Effective hole mass and minimum direct gap of crystals that contain zirconium from calculation

The table lists 11 crystals that contain zirconium with their effective hole mass and minimum direct gap, calculated with r2SCAN in VASP 6.6.1. Before these calculations, the crystal structures had been relaxed with PBEsol. The mean atomic mass is not a result of the calculations. It follows from the formula.

| crystal | structure | mean atomic mass (u) | hole mass (mₑ) | minimum direct gap (eV) |
|---|---|---|---|---|
| ZrHf3O8 | P2/m | 62.9 | 1.892 | 4.3 |
| ZrTiPb2O6 | I4/m | 64.9 | 0.667 | 2.6 |
| ZrSiO4 | I4_1/amd | 30.6 | 2.394 | 5.5 |
| La2ZrZnO6 | R-3 | 53.0 | 0.982 | 4.3 |
| ZrHfTi2O8 | I-4m2 | 41.1 | 3.485 | 4.0 |
| ZrTiPb2O6 | P4/mmm | 64.9 | 0.462 | 2.0 |
| CaZrHfPbO6 | I-4 | 61.3 | 1.216 | 3.9 |
| ZrSO | P2_13 | 46.4 | 0.648 | 3.5 |
| Ba2ZrHfO6 | Fm-3m | 64.0 | 1.201 | 3.9 |
| La2ZrPbO6 | P2_1/c | 67.2 | 1.665 | 1.3 |
| BaZrB2O6 | R-3 | 34.6 | 2.946 | 5.0 |

- The minimum direct gap ranges from 1.3 eV for La2ZrPbO6 to 5.5 eV for ZrSiO4.
- Crystals with a higher mean atomic mass mostly have a smaller minimum direct gap.
- ZrHf3O8 and ZrSO go against this tendency: ZrHf3O8 has the higher mean atomic mass (62.9 u against 46.4 u), yet its minimum direct gap, 4.3 eV, is larger than that of ZrSO, 3.5 eV.
- The mean atomic mass is 64.9 u for ZrTiPb2O6 (P4/mmm) and 64.0 u for Ba2ZrHfO6, nearly the same. The minimum direct gap, however, is 2.0 eV for ZrTiPb2O6 (P4/mmm) and 3.9 eV for Ba2ZrHfO6.